# Crystals of space group R3m: density and volume per atom

The table gives density and volume per atom for 11 crystals of space group R3m, calculated with PBEsol in the unnamed code. The mean atomic mass is not a calculated result but follows from the formula.

| crystal | density (g/cm³) | volume per atom (Å³) | mean atomic mass (u) |
|---|---|---|---|
| ZnBiAsSe | 6.20 | 28.7 | 107.1 |
| Ta5NbFe7 | 13.12 | 13.5 | 106.8 |
| CuAgPdSn | 10.34 | 15.9 | 99.1 |
| Al2BiSb | 5.23 | 30.5 | 96.2 |
| SiGe2Sn5 | 5.35 | 29.7 | 95.9 |
| CaInSb | 5.03 | 30.5 | 92.2 |
| ZnGaSbS | 4.99 | 24.0 | 72.2 |
| Zn4Se3O | 5.46 | 19.6 | 64.3 |
| CoNi2Cu2 | 9.41 | 10.7 | 60.7 |
| Si6GeC | 2.92 | 18.0 | 31.6 |
| Al4GaN5 | 3.86 | 10.7 | 24.8 |

Mean atomic mass and density tend to rise together in this table. An exception is Al2BiSb. Its mean atomic mass, 96.2 u, is higher than that of CoNi2Cu2, 60.7 u, but its density, 5.23 g/cm³, is lower than the 9.41 g/cm³ of CoNi2Cu2. The volume per atom of Al2BiSb, 30.5 Å³, exceeds that of CoNi2Cu2, 10.7 Å³, enough to make Al2BiSb the less dense of the two although its atoms are heavier. The mean atomic mass hardly separates ZnBiAsSe (107.1 u) from Ta5NbFe7 (106.8 u). Their densities, 6.20 g/cm³ and 13.12 g/cm³, are clearly apart.